### A table of electron affinity, minimum direct gap and ionisation energy for films that contain gallium

I ran HSE06@PBE calculations in GPAW 26.7.0 for 11 films that contain gallium, and the table below gives the electron affinity, minimum direct gap and ionisation energy that came out of them. Before these calculations, the structures were relaxed with r2SCAN.

| crystal | crystal structure | film | electron affinity (eV) | minimum direct gap (eV) | ionisation energy (eV) |
|---|---|---|---|---|---|
| Ga2In3P5(100) | C2 | 18.0 Å | 3.14 | 1.83 | 4.9 |
| Ga5P4N(100) | Imm2 | 7.4 Å | 3.71 | 2.36 | 6.1 |
| GaIn3P4(010) | Cm | 10.2 Å | 3.66 | 2.03 | 5.7 |
| Ga2Te5(100) | I4/m | 11.8 Å | 4.18 | 1.78 | 5.9 |
| GaBN2(11-20) | P3m1 | 4.3 Å | 3.29 | 2.77 | 6.1 |
| GaInP2(11-20) | P3m1 | 6.0 Å | 4.18 | 2.09 | 6.0 |
| AlGa3P2N2(010) | Cm | 3.5 Å | 3.00 | 3.67 | 6.4 |
| GaP(110) | zinc blende | 11.5 Å | 3.95 | 2.47 | 5.7 |
| Al2GaAs2P(11-20) | P3m1 | 7.9 Å | 3.88 | 2.16 | 5.8 |
| AlGa2AsP2(11-20) | P3m1 | 5.9 Å | 4.73 | 1.27 | 5.8 |
| Ga6As5P(010) | Cm | 6.0 Å | 4.55 | 1.29 | 5.5 |

The largest minimum direct gap belongs to AlGa3P2N2(010) and the smallest minimum direct gap belongs to AlGa2AsP2(11-20), with values of 3.67 eV and 1.27 eV. The electron affinity and the minimum direct gap broadly run against each other here, so that a larger electron affinity usually comes with a smaller minimum direct gap.

Not every pair fits, though. GaP(110) has an electron affinity of 3.95 eV and Ga2In3P5(100) one of 3.14 eV, so GaP(110) is the one with the larger electron affinity, and still its minimum direct gap of 2.47 eV is larger than the 1.83 eV of Ga2In3P5(100). If you separate out the 3 crystals that contain nitrogen, their mean minimum direct gap is 2.93 eV, against 1.86 eV for the remaining ones.